## Table of density and mean nearest-neighbour distance for crystals of space group P4mm

Listed here are density and mean nearest-neighbour distance for 14 crystals of space group P4mm. They were obtained from calculations with the unnamed code at the rVV10 level.

| crystal | density (g/cm³) | mean nearest-neighbour distance (Å) |
|---|---|---|
| GePbSe2 | 6.588 | 2.83 |
| GeSnSe2 | 5.299 | 2.80 |
| MgCd3Sn2Se6 | 5.190 | 2.79 |
| MgCd3Sn2S6 | 4.259 | 2.66 |
| PtGeSe2 | 7.651 | 2.58 |
| NiGeSe2 | 5.440 | 2.48 |
| Sn5Pb3O8 | 7.131 | 2.29 |
| MgCd3Sn2O6 | 5.712 | 2.22 |
| GeSn3O4 | 5.751 | 2.22 |
| Cd3CuSn2O6 | 6.355 | 2.21 |
| MgCd3Ge2O6 | 5.499 | 2.18 |
| ZnPbO2 | 7.621 | 2.14 |
| HfNb2Ge3O9 | 5.812 | 2.04 |
| ZnCuO2 | 5.360 | 1.98 |

No clear relation between the density and the mean nearest-neighbour distance is apparent in this table. NiGeSe2 and ZnCuO2 have nearly the same density (5.440 g/cm³ and 5.360 g/cm³) but clearly different mean nearest-neighbour distances (2.48 Å and 1.98 Å). The mean nearest-neighbour distance ranges from 1.98 Å for ZnCuO2 to 2.83 Å for GePbSe2.